Bulk modulus and band gap of crystals of two elements

For 6 crystals of two elements, the bulk modulus and band gap were calculated with HSE06. The calculations were run in the unnamed code, and the results are collected in the table. The mean atomic mass column is obtained from the formula alone, not from the calculations.

| crystal | structure | bulk modulus (GPa) | band gap (eV) | mean atomic mass (u) |
|---|---|---|---|---|
| Rb2S | antifluorite | 17 | 2.9 | 68 |
| Na2Te | antifluorite | 20 | 2.9 | 58 |
| Li2Te | antifluorite | 27 | 3.2 | 47 |
| AlSb | zinc blende | 56 | 1.8 | 74 |
| SrF2 | fluorite | 70 | 9.0 | 42 |
| LaN | rock salt | 135 | 0.7 | 76 |

For SrF2, a band gap of 9.0 eV is calculated, which is the largest in the table. The smallest band gap is that of LaN, 0.7 eV. Mean atomic mass and band gap tend to run in opposite directions: where the mean atomic mass is higher, the band gap is mostly smaller.